Computed ionisation energy, band gap and surface energy for films with (11-20) faces

For 15 films with (11-20) faces, the table gives the ionisation energy, band gap and surface energy obtained from PBEsol calculations in VASP.

| crystal | crystal structure | film | ionisation energy (eV) | band gap (eV) | surface energy (J/m²) |
|---|---|---|---|---|---|
| ZnSiO3(11-20) | R3m | 9.4 Å | 6.72 | 2.62 | 0.0 |
| AlGaAsN(11-20) | P3m1 | 7.0 Å | 4.91 | 0.92 | 0.1 |
| Hg2TeS(11-20) | P3m1 | 6.6 Å | 5.42 | 1.13 | 0.1 |
| Hg5Se2S3(11-20) | R3m | 8.5 Å | 5.47 | 0.77 | 0.2 |
| Zn2Cd2TeS3(11-20) | P3m1 | 6.1 Å | 5.59 | 1.83 | 0.3 |
| MgCdSeS(11-20) | P3m1 | 4.2 Å | 6.37 | 2.78 | 0.4 |
| KNaF2(11-20) | R-3m | 5.2 Å | 5.68 | 4.57 | 0.5 |
| GaIn2AsP2(11-20) | P3m1 | 4.1 Å | 5.37 | 1.69 | 0.5 |
| Si2GeC(11-20) | R3m | 3.4 Å | 4.88 | 0.66 | 0.5 |
| Al2SbAs(11-20) | R3m | 10.5 Å | 5.00 | 0.42 | 0.6 |
| La2SeO2(11-20) | P-3m1 | 4.0 Å | 4.52 | 2.50 | 0.8 |
| Ca2BrN(11-20) | R-3m | 7.3 Å | 3.11 | 1.30 | 0.9 |
| AlP(11-20) | wurtzite | 7.7 Å | 5.87 | 1.80 | 0.9 |
| SrAs2O6(11-20) | P-31m | 7.4 Å | 7.20 | 2.50 | 1.0 |
| Y2Ni2BiSb(11-20) | R3m | 4.5 Å | 3.51 | 0.32 | 1.3 |

The ionisation energy and the band gap tend to rise together: crystals with a higher ionisation energy mostly show a larger band gap. The tendency does not hold for Hg5Se2S3(11-20) and La2SeO2(11-20). Of the two, Hg5Se2S3(11-20) has the higher ionisation energy (5.47 eV against 4.52 eV), while its band gap is smaller: 0.77 eV against 2.50 eV. Nearly equal in ionisation energy, at 5.59 eV and 5.68 eV, Zn2Cd2TeS3(11-20) and KNaF2(11-20) still differ clearly in band gap, at 1.83 eV and 4.57 eV.